# Band gaps for a set of crystals that contain copper

Calculations with r2SCAN+D3(BJ) in the unnamed plane-wave code were carried out for 9 crystals that contain copper. The table gives the resulting band gaps. The structures used here are those obtained from a relaxation with r2SCAN. Unlike the other columns, the mean atomic mass is not obtained from the calculations but from the composition.

<table>
<tr><th>crystal</th><th>structure</th><th>band gap (eV)</th><th>mean atomic mass (u)</th></tr>
<tr><td>Lu4Zn2CuIr</td><td>R-3m</td><td>0.000</td><td>135.80</td></tr>
<tr><td>Nb2Cu3O8</td><td>P-1</td><td>0.713</td><td>38.80</td></tr>
<tr><td>CaCuAuSn2</td><td>P1</td><td>0.000</td><td>107.60</td></tr>
<tr><td>Ba2YCu3O7</td><td>Pmmm</td><td>0.000</td><td>51.25</td></tr>
<tr><td>Zn2CuAs2O8</td><td>P-1</td><td>1.603</td><td>36.32</td></tr>
<tr><td>Cu2SiS3</td><td>Cmc2_1</td><td>1.538</td><td>41.89</td></tr>
<tr><td>CuP2</td><td>P2_1/c</td><td>1.011</td><td>41.83</td></tr>
<tr><td>AlCu</td><td>C2/m</td><td>0.000</td><td>45.26</td></tr>
<tr><td>CuAsS2</td><td>Pnma</td><td>0.394</td><td>50.65</td></tr>
</table>

A larger band gap generally goes together with a lower mean atomic mass in this table. Comparing Cu2SiS3 with Nb2Cu3O8 gives a counterexample. The band gap is larger for Cu2SiS3 (1.538 eV against 0.713 eV), while the mean atomic mass is higher (41.89 u against 38.80 u).